Below are electron affinity and band gap of 6 films with (100) faces that contain oxygen, all computed with r2SCAN using GPAW 26.7.0. Relaxation of the structures was done earlier with PBE.

| crystal | crystal structure | film | electron affinity (eV) | band gap (eV) |
|---|---|---|---|---|
| BeO(100) | P4_2/mnm | 11.6 Å | 0.74 | 6.5 |
| HfO2(100) | P4_2/nmc | 9.0 Å | 1.65 | 3.6 |
| SiO2(100) | – | 8 Å, O at the surface | 3.66 | 5.4 |
| Ga2O3(100) | C2/m | 18.2 Å | 4.82 | 2.6 |
| GeO2(100) | rutile | 11.2 Å | 6.51 | 2.3 |
| HfGeO4(100) | Cmmm | 13.1 Å | 6.84 | 1.5 |

BeO(100) shows the largest band gap here (6.5 eV), while HfGeO4(100) shows the smallest (1.5 eV). Broadly, a crystal with a larger band gap has a smaller electron affinity. Compared with HfO2(100), SiO2(100) has a larger band gap (5.4 eV, 3.6 eV) and still a larger electron affinity (3.66 eV, 1.65 eV).